# Crystals that contain silicon: calculated minimum direct gap, volume per atom and formation energy

Here you find 8 crystals that contain silicon with their minimum direct gap, volume per atom and formation energy, each calculated with PBE in the unnamed code.

```
crystal       structure  minimum direct gap (eV)  volume per atom (Å³)  formation energy (eV/atom)
BaLi2Si4           Ima2                      1.0                  23.3                       -0.22
Si4Se7S              C2                      2.5                  27.0                       -0.45
Si3Ge3N8            P-6                      3.0                  11.6                       -0.52
Cs3La3Si2Cl4         Cc                      0.8                  39.2                       -1.24
ZnCdSiO4           Pmma                      1.1                  11.4                       -1.66
Si3Se2O4             C2                      2.6                  18.2                       -1.85
MgSiO3             Pnma                      5.5                   8.4                       -2.58
Zr3SiO8            Pmm2                      2.8                  11.3                       -3.00
```

Cs3La3Si2Cl4 has the largest volume per atom in the table, 39.2 Å³, and MgSiO3 has the smallest, 8.4 Å³. As the minimum direct gap rises, the volume per atom tends to fall. The tendency breaks for Si3Se2O4 and ZnCdSiO4. With 2.6 eV against 1.1 eV, the minimum direct gap of Si3Se2O4 is larger, yet its volume per atom (18.2 Å³) is larger than that of ZnCdSiO4 (11.4 Å³). If you average the volume per atom over the 4 crystals that contain oxygen, you get 12.3 Å³. For the remaining crystals you get 25.3 Å³.